Below are calculated elastic constant C12 and shear modulus for 16 crystals of space group I-4m2 that contain phosphorus. The values come from PBEsol calculations run in VASP. Unlike the other columns, the mean atomic mass does not come from the calculations but from the formula.

\begin{tabular}{lrrr}
\hline
crystal & mean atomic mass (u) & C12 (GPa) & shear modulus (GPa) \\
\hline
GaB2P3 & 30.71 & 35 & 101.0 \\
AlGa2PN2 & 37.57 & 56 & 77.5 \\
InB2P3 & 38.23 & 56 & 71.9 \\
InB2AsP2 & 45.55 & 47 & 71.9 \\
Al5SbAs2P2 & 46.85 & 31 & 38.7 \\
Lu2AsPO8 & 48.65 & 46 & 70.6 \\
Ga2CuPS2 & 49.68 & 38 & 41.2 \\
In2BP3 & 55.56 & 39 & 40.1 \\
Ga3AsP2 & 57.67 & 28 & 49.6 \\
AlIn2P3 & 58.26 & 34 & 35.9 \\
Ga5SbP4 & 59.43 & 26 & 46.7 \\
AlIn4P5 & 64.11 & 32 & 34.6 \\
Ga3SbP2 & 65.48 & 25 & 42.6 \\
GaIn2AsP2 & 72.71 & 29 & 34.4 \\
In5As4P & 90.48 & 27 & 27.4 \\
GaIn2Bi2P & 124.72 & 28 & 19.3 \\
\hline
\end{tabular}

Crystals with a higher elastic constant C12 tend to have a lower mean atomic mass. InB2AsP2 has a higher elastic constant C12 than GaB2P3, 47 GPa against 35 GPa, but a higher mean atomic mass, 45.55 u against 30.71 u. This runs against the trend. Of the entries, 4 contain boron. Their mean elastic constant C12 is 44 GPa, compared with 33 GPa for the remainder.